A table of change in volume per atom and maximum gap near the Fermi level for point defects in crystals that contain sulfur

The table below lists the change in volume per atom and maximum gap near the Fermi level of 14 point defects in crystals that contain sulfur, all calculated with GFN1-xTB in tblite 0.8.0.

```
crystal	crystal structure	defect	change in volume (%)	max. gap near the Fermi level (eV)
WSeS	P3m1	8.33% As	-2.039	0.8
TiS2	Fd-3m	Se-doped, cell of 48 atoms	0.210	0.2
W3MoSe4S4	P3m1	As-doped, cell of 36 atoms	-1.577	0.3
W2Mo2SeS7	P3m1	14.3% P	-2.431	0.4
WMoS4	P-3m1	V-doped, cell of 48 atoms	-1.141	0.5
WMoSe2S2	P3m1	P-doped, cell of 36 atoms	-0.641	0.7
MoS2	P6_3/mmc	W-doped, +1.5% biaxial strain in the (0001) plane, cell of 24 atoms	-0.185	1.5
WMo2Se3S3	Cm	11.1% P	-1.087	1.0
W3MoS8	Pmm2	12.5% P	-2.489	0.7
Mo2SeS3	P3m1	As-doped, cell of 24 atoms	-2.533	0.9
W2SeS3	P-3m1	As-doped, cell of 36 atoms	-1.939	0.8
Mo4Se5S3	P3m1	Sb-doped, cell of 36 atoms	-1.794	0.6
MoSeS	R3m	8.33% Sb	-1.988	1.1
WS2	R3m	4.17% Sb	-0.577	1.4
```

Across this set, knowing the change in volume per atom of a crystal says little about its maximum gap near the Fermi level.